## Reading a table of maximum atomic spin moment and maximum shift of a host atom for point defects in crystals that contain oxygen

Here we look at 12 point defects in crystals that contain oxygen. For each one, the maximum atomic spin moment and maximum shift of a host atom were computed with PBEsol, using VASP, and the results are collected in the table.

| crystal | crystal structure | defect | max. spin moment of an atom (μB) | max. shift of a host atom (Å) |
|---|---|---|---|---|
| NiO | R-3m | Ni vacancy, cell of 27 atoms | 1.265 | 0.18 |
| Na3ClO | Pm-3m | O interstitial, cell of 41 atoms | 0.856 | 0.37 |
| ScInCu2O4 | R-3m | Cu-on-Sc antisite, cell of 32 atoms | 0.710 | 0.05 |
| Mg2ZrO4 | Imma | Zr vacancy, cell of 27 atoms | 0.611 | 0.25 |
| ZrHfO4 | I-4m2 | Hf vacancy, cell of 29 atoms | 0.534 | 0.23 |
| Ti3PbO8 | Cmmm | Ti vacancy (site 1 of 2), cell of 23 atoms | 0.514 | 0.37 |
| MgZnGeO4 | Imma | Ge vacancy, cell of 27 atoms | 0.384 | 0.31 |
| AlGa3O6 | R3 | Al vacancy, cell of 39 atoms | 0.324 | 0.23 |
| In2CdO4 | Imma | Cd vacancy, cell of 27 atoms | 0.203 | 0.15 |
| KBe2BO3F2 | R32 | K vacancy, cell of 35 atoms | 0.105 | 0.20 |
| MgAl4CuO8 | F-43m | O vacancy (next to 3 Al and 1 Cu), cell of 27 atoms | 0.000 | 0.19 |
| TiVO4 | Cmmm | V vacancy, cell of 23 atoms | 0.000 | 0.23 |

Knowing the maximum atomic spin moment of a crystal in this table tells you little about its maximum shift of a host atom.